We calculated the surface energy and mean nearest-neighbour distance of 11 films with (111) faces with PBEsol, using VASP. The results are listed below.

| crystal | crystal structure | film | surface energy (J/m²) | mean nearest-neighbour distance (Å) |
|---|---|---|---|---|
| Te(111) | Pm-3m | 10.9 Å | 0.35 | 3.0757 |
| EuF2(111) | fluorite | 13.3 Å | 0.36 | 2.4639 |
| Cu2O(111) | Pn-3m | 9.8 Å | 0.91 | 1.8295 |
| LuGa3(111) | Cu3Au type | 7.2 Å | 1.15 | 2.8443 |
| Ru3Sb(111) | Cu3Au type | 4.5 Å | 1.39 | 2.5999 |
| Cu(111) | fcc | 16.4 Å | 1.58 | 2.5123 |
| VPt3(111) | Cu3Au type | 8.9 Å | 2.01 | 2.6098 |
| MnNi3(111) | Cu3Au type | 4.0 Å | 2.35 | 2.4162 |
| Fe3Ni(111) | Cu3Au type | 4.1 Å | 2.52 | 2.4567 |
| Nb(111) | bcc | 17.9 Å | 2.67 | 2.7398 |
| Mo(111) | bcc | 8.1 Å | 3.38 | 2.5611 |

Of all entries, Mo(111) has the highest surface energy (3.38 J/m²) and Te(111) the lowest surface energy (0.35 J/m²). No clear trend links the surface energy to the mean nearest-neighbour distance across these crystals.